Here we report calculated maximum shift of a host atom and outward shift of the neighbours for 9 point defects in crystals that contain phosphorus. All values come from MACE-MPA-0 calculations run in MACE 0.3.16.

```
crystal     crystal structure                                                                         defect  max. shift of a host atom (Å)  mean outward shift of neighbours (Å)
Al2Ga2AsP3                R3m                            Al vacancy (next to 3 As and 1 P), cell of 31 atoms                          0.339                                 -0.30
InP                  wurtzite                                             P-on-In antisite, cell of 36 atoms                          0.272                                 -0.26
Ga5InAs5P                  Cm                               P-on-Ga antisite (site 2 of 5), cell of 36 atoms                          0.074                                 -0.05
Ga3InP4                 P-43m                                             P-on-In antisite, cell of 32 atoms                          0.247                                 -0.25
BP                zinc blende                                                    P vacancy, cell of 53 atoms                          0.273                                  0.27
LiPN2                   I-42d                                              N-on-P antisite, cell of 32 atoms                          0.130                                 -0.12
Al2AsP                    R3m  Al-on-As antisite, +1.2% biaxial strain in the (0001) plane, cell of 28 atoms                          0.114                                  0.09
InPS4                     I-4                                                   In vacancy, cell of 29 atoms                          1.058                                  0.43
FeNiP                   P-62m                     Fe-on-P antisite (next to 3 Fe and 6 Ni), cell of 27 atoms                          0.097                                  0.05
```

The maximum shift of a host atom and the outward shift of the neighbours vary largely independently of each other across the table. The mean outward shift of the neighbours is -0.20 Å among the 3 entries that contain gallium and 0.08 Å among those that do not. With a nearly equal maximum shift of a host atom (0.272 Å versus 0.273 Å), the P-on-In antisite in InP and the P vacancy in BP still have a markedly different outward shift of the neighbours, -0.26 Å versus 0.27 Å.